This table collects mean nearest-neighbour distance and formation energy for 11 crystals that contain niobium, all obtained from r2SCAN calculations in VASP 6.6.1.

| crystal | mean nearest-neighbour distance (Å) | formation energy (eV/atom) |
|---|---|---|
| NbTe4 (P4/mcc) | 2.900 | -0.3639 |
| NbReW (Cmmm) | 2.719 | -0.0985 |
| NbAl6Mo (Cmmm) | 2.685 | -0.3970 |
| NbW3Si8 (P2/m) | 2.620 | -0.3353 |
| TiTa2NbSi8 (Pmm2) | 2.509 | -0.3540 |
| TaNbWP3 (Cm) | 2.490 | -0.8469 |
| NbWSiC (R3m) | 2.270 | -0.1436 |
| TaNb2N3 (R32) | 2.225 | -1.3737 |
| TaNb3N5 (Cm) | 2.109 | -1.2938 |
| HfNb3O8 (Pmmm) | 2.031 | -3.0316 |
| Zr2NbVO8 (I-4) | 1.957 | -3.2883 |

Sorting by formation energy shows a tendency: a higher formation energy is usually paired with a larger mean nearest-neighbour distance. NbWSiC departs from the tendency relative to NbAl6Mo: a higher formation energy (-0.1436 eV/atom against -0.3970 eV/atom) with a smaller mean nearest-neighbour distance (2.270 Å against 2.685 Å). The comparison of NbW3Si8 with NbTe4 gives another exception. The values of formation energy are -0.3353 eV/atom for NbW3Si8 and -0.3639 eV/atom for NbTe4, and those of mean nearest-neighbour distance are 2.620 Å and 2.900 Å. The formation energy of NbW3Si8 is thus higher, while its mean nearest-neighbour distance is smaller. NbTe4 has the largest mean nearest-neighbour distance in the table, 2.900 Å, and Zr2NbVO8 the smallest, 1.957 Å.